Table: band gaps for crystals of four elements

Runs with HSE06@PBE in GPAW 26.7.0 give the band gaps of 11 crystals of four elements shown below. A prior relaxation with PBEsol supplies the structures used here. The atomic mass column needs no calculation. Each value derives from the formula.

```
crystal    structure  mean atomic mass (u)  band gap (eV)
TaNbAg2O6       Amm2                    59          3.107
Li2Zn2AsP      P-4m2                    42          1.568
Sr2ZrHfO6     P4/mbm                    54          5.752
Ba2SrSeO6      Fm-3m                    54          4.545
SrCaSn2O6      I-42m                    46          3.691
Au6AsPS6          R3                   106          2.142
La4Se3SO2     Pmc2_1                    86          2.828
AlGaBP3         Imm2                    33          1.504
SrC2S2N2        C2/c                    29          4.914
Sr2MgWO6      P4/mcc                    48          3.313
Mg4SbNCl2      I-4m2                    38          1.331
```

The band gap and the mean atomic mass show no clear relation here. The 5 crystals that contain strontium have a mean band gap of 4.443 eV, the rest 2.080 eV.